**Mean nearest-neighbour distance, bulk modulus and shear modulus, computed for elemental crystals**

Unnamed-code calculations with PBE+D3(BJ) supplied the mean nearest-neighbour distance, bulk modulus and shear modulus of the 8 elemental crystals tabulated below.

| crystal | mean nearest-neighbour distance (Å) | bulk modulus (GPa) | shear modulus (GPa) |
|---|---|---|---|
| S (P3_221) | 2.08 | 16 | 9.2 |
| Se (P3_221) | 2.44 | 27 | 18.7 |
| Se (P3_121) | 2.44 | 27 | 18.5 |
| Te (P3_221) | 2.91 | 36 | 23.7 |
| Te (P3_121) | 2.91 | 36 | 23.7 |
| As (Cmce) | 2.48 | 37 | 21.1 |
| As (R-3m) | 2.53 | 57 | 44.7 |
| As (Pm-3m) | 2.69 | 90 | 43.0 |

In this set the bulk modulus is highest for As (Pm-3m) (90 GPa) and lowest for S (16 GPa). Crystals with a higher bulk modulus tend to have a higher shear modulus as well. Compared with Te (P3_221), As (Cmce) has a higher bulk modulus, 37 GPa against 36 GPa. Even so, its shear modulus of 21.1 GPa is lower than that of Te (P3_221), 23.7 GPa. A mean bulk modulus of 61 GPa holds for the 3 crystals that contain arsenic. For the remaining crystals it is 28 GPa.